Listed here are 10 films with (010) faces with their work function and density of states near the Fermi level. I obtained every value from PW91 calculations run in GPAW. All structures used here had first been relaxed with PBEsol.

| crystal | crystal structure | film | work function (eV) | DOS within 0.2 eV of the Fermi level (states/eV per atom) |
|---|---|---|---|---|
| Nb2AsP(010) | Imm2 | 6.8 Å | 4.6 | 0.6 |
| PdSi(010) | Pnma | 6.8 Å | 4.6 | 0.3 |
| NiPtSiGe(010) | Pmc2_1 | 11.8 Å | 4.7 | 0.5 |
| NbMo(010) | Cmmm | 11.4 Å | 4.5 | 0.8 |
| ZrTiSi2(010) | Pmc2_1 | 10.3 Å | 3.8 | 0.7 |
| Al2Cu(010) | Cmmm | 17.4 Å | 4.5 | 0.3 |
| AgAu2(010) | Immm | 4.1 Å | 4.8 | 0.3 |
| ZrHf2Ni3(010) | – | 15 Å, Zr at the surface | 3.6 | 0.7 |
| FeCo(010) | Cmmm | 4.0 Å | 3.6 | 0.9 |
| HfNi(010) | – | 15 Å, Hf at the surface | 3.9 | 0.7 |

As a rule, a larger work function goes with a lower density of states near the Fermi level here, with some exceptions. The tendency does not hold for Nb2AsP(010) and Al2Cu(010). Although Nb2AsP(010) has the larger work function, 4.6 eV compared with 4.5 eV, its density of states near the Fermi level of 0.6 states/eV per atom is higher than the 0.3 states/eV per atom of Al2Cu(010).